Calculations with r2SCAN in the unnamed code gave the elastic constant C11 and elastic constant C44 of 8 crystals that contain arsenic, which are listed here. The mean atomic mass in the table is taken from the chemical formula, not from the calculations.

```
crystal     structure  mean atomic mass (u)  C11 (GPa)  C44 (GPa)
Sc6AsN5          P31m                  34.6     188.21       62.5
Ga2AsP           P3m1                  61.3     158.22       46.6
Sc3GaAs4         P3m1                  63.0      87.49       22.3
Al2GaBiAs2       P3m1                  80.4     112.09       31.3
AlGa2Sb2As       P3m1                  80.8     116.57       33.0
CdAs2          I4_122                  87.4      52.39       33.0
GaIn2SbAs2       P3m1                  95.2      96.70       26.3
LaAs        rock salt                 106.9     158.34       33.0
```

At 62.5 GPa, the elastic constant C44 of Sc6AsN5 is the highest in the set. That of Sc3GaAs4, 22.3 GPa, is the lowest. The elastic constant C11 is mostly higher where the elastic constant C44 is higher, though not in every case. The tendency does not hold for CdAs2 and Al2GaBiAs2. Although CdAs2 has the higher elastic constant C44, 33.0 GPa compared with 31.3 GPa, its elastic constant C11 of 52.39 GPa is lower than the 112.09 GPa of Al2GaBiAs2. Averaged over the 5 crystals that contain gallium, the elastic constant C44 is 31.9 GPa, against 42.8 GPa for the rest. The results do not indicate which of these crystals can actually be made. Some of them have so far only been proposed on paper.